### Table of mean nearest-neighbour distance, formation energy and density for crystals that contain chromium

The mean nearest-neighbour distance, formation energy and density shown for these 12 crystals that contain chromium come from LDA calculations run in VASP 6.6.1.

```
crystal                mean nearest-neighbour distance (Å)  formation energy (eV/atom)  density (g/cm³)
Cr3Te (Fm-3m)                                        2.559                       0.433             9.13
Cr2AlBi (P2_1)                                       2.525                       0.516             9.17
VCr (CsCl type)                                      2.469                      -0.093             7.38
TaNbCr2Al2C2 (P3m1)                                  2.171                      -0.348             7.66
CrAlMoC (P6_3mc)                                     2.151                      -0.213             6.60
Hf3Nb3CrN7 (Cm)                                      2.111                      -1.665            10.89
NbCrMo2N4 (P-3m1)                                    2.105                      -1.011             8.66
Sr4Cr2WMoO12 (I4/mmm)                                2.052                      -2.883             6.68
TiVCrN3 (P3m1)                                       2.028                      -1.428             6.30
CrWB2 (Amm2)                                         2.009                      -0.477            11.70
TaCr5N6 (C2/m)                                       1.991                      -0.975             8.84
VCrO4 (Cmmm)                                         1.882                      -2.514             5.01
```

At 0.516 eV/atom, the formation energy of Cr2AlBi is the highest in the table. That of Sr4Cr2WMoO12, at -2.883 eV/atom, is the lowest. A larger mean nearest-neighbour distance mostly goes with a higher formation energy. Hf3Nb3CrN7 has a larger mean nearest-neighbour distance than CrWB2 (2.111 Å against 2.009 Å). Its formation energy, at -1.665 eV/atom, is nevertheless lower than the -0.477 eV/atom of CrWB2. Sr4Cr2WMoO12 and TaCr5N6 form a further exception: Sr4Cr2WMoO12 has the larger mean nearest-neighbour distance (2.052 Å against 1.991 Å), yet its formation energy is lower than that of TaCr5N6 (-2.883 eV/atom against -0.975 eV/atom). With almost equal mean nearest-neighbour distance, 2.052 Å for Sr4Cr2WMoO12 and 2.028 Å for TiVCrN3, the two differ clearly in formation energy: -2.883 eV/atom against -1.428 eV/atom.